**Table of density and volume per atom for crystals of space group P-3m1**

The table lists the density and volume per atom of 17 crystals of space group P-3m1, calculated with optB88-vdW in VASP. No calculation is needed for the mean atomic mass, since the formula determines it.

```
crystal,density (g/cm³),mean atomic mass (u),volume per atom (Å³)
ZnPtSn2,9.45,124,21.9
MgBe2P2,2.41,21,14.4
ZrHf2C3,10.53,81,12.7
KAuBr2,5.61,99,29.3
AlGaCu2O4,5.58,36,10.7
LiAg2,7.37,74,16.7
Pb3SeS2,7.64,127,27.7
HgPt2Te3,10.48,162,25.7
CaAl2Si2,2.36,30,21.1
Ga2TeSe,5.06,87,28.4
Pb3Te2Se,7.94,159,33.3
CdPb2SeS2,7.24,112,25.6
Al3Co2,4.86,40,13.6
K3NaS2O8,2.74,24,14.4
CaAl2Ga2,3.44,47,22.5
HfTiS4,4.69,59,20.9
ZrTi2C3,5.52,37,11.2
```

Pb3Te2Se has the largest volume per atom in the table, 33.3 Å³, and AlGaCu2O4 has the smallest volume per atom, 10.7 Å³. There is a tendency for the mean atomic mass to be higher when the volume per atom is larger. CaAl2Si2 and ZrHf2C3 run counter to this tendency. The volume per atom of CaAl2Si2 (21.1 Å³) exceeds that of ZrHf2C3 (12.7 Å³), whereas the mean atomic mass of CaAl2Si2 (30 u) is lower than that of ZrHf2C3 (81 u). Also compare MgBe2P2 with ZrTi2C3. Although the volume per atom of MgBe2P2 is larger (14.4 Å³ versus 11.2 Å³), its mean atomic mass is lower (21 u versus 37 u). Averaged over the 4 crystals that contain selenium, the volume per atom is 28.8 Å³. For the rest it is 18.1 Å³.